Calculated electron affinity, band gap, energy above the bulk and ionisation energy for sheets that contain nitrogen

For 13 sheets that contain nitrogen, the table gives the electron affinity, band gap, energy above the bulk and ionisation energy calculated with rev-vdW-DF2 in VASP.

| crystal | form | electron affinity (eV) | band gap (eV) | energy above the bulk (J/m²) | ionisation energy (eV) |
|---|---|---|---|---|---|
| InB2N3 | single layer | 2.4 | 3.0 | 0.4 | 5.42 |
| LiH2NO3 | 2 layers | 3.4 | 2.5 | 0.6 | 5.85 |
| ZrNCl | 2 layers | 4.9 | 1.8 | 0.2 | 6.77 |
| MoSiH4N2 | single layer | 4.7 | 1.8 | 0.2 | 6.50 |
| AlPN2 | single layer | 4.4 | 1.7 | 0.3 | 6.16 |
| AsN | 3 layers | 3.7 | 1.5 | 0.4 | 5.11 |
| B2AsN | single layer | 4.2 | 1.2 | 0.1 | 5.33 |
| FeTe2C2N2 | single layer | 3.7 | 1.0 | 0.3 | 4.62 |
| Ge2BrN | 2 layers | 4.6 | 1.0 | 0.3 | 5.52 |
| B3P2N | single layer | 3.6 | 0.9 | 0.4 | 4.55 |
| Ge2NCl | 2 layers | 4.8 | 0.9 | 0.3 | 5.70 |
| Ge2IN | 2 layers | 4.4 | 0.8 | 0.3 | 5.24 |
| AgNO2 | 3 layers | 6.0 | 0.6 | 0.4 | 6.67 |

With 6.77 eV, ZrNCl has the highest ionisation energy listed, while B3P2N has the lowest at 4.55 eV. Crystals with a higher ionisation energy mostly have a larger electron affinity as well. Compared with Ge2IN, LiH2NO3 has the higher ionisation energy (5.85 eV against 5.24 eV), yet its electron affinity, at 3.4 eV against 4.4 eV, is smaller.